Values of density, formation energy and mean nearest-neighbour distance across crystals of space group P4/mbm

Calculations with PBE in GPAW give the density, formation energy and mean nearest-neighbour distance of 8 crystals of space group P4/mbm, collected in the table.

| crystal | density (g/cm³) | formation energy (eV/atom) | mean nearest-neighbour distance (Å) |
|---|---|---|---|
| Zn3Ge2 | 6.230 | 0.24 | 2.64 |
| Al3Ge2 | 4.125 | 0.16 | 2.74 |
| Ga2TeSe | 5.463 | -0.34 | 2.66 |
| YB4 | 4.337 | -0.60 | 1.90 |
| Hf3Ge2 | 11.867 | -0.69 | 2.72 |
| CaY2Ge2 | 4.839 | -0.75 | 2.87 |
| Zr3Si2 | 5.861 | -0.90 | 2.65 |
| K3CrF7 | 2.762 | -2.72 | 2.17 |

The data give no clear link between the density and the formation energy.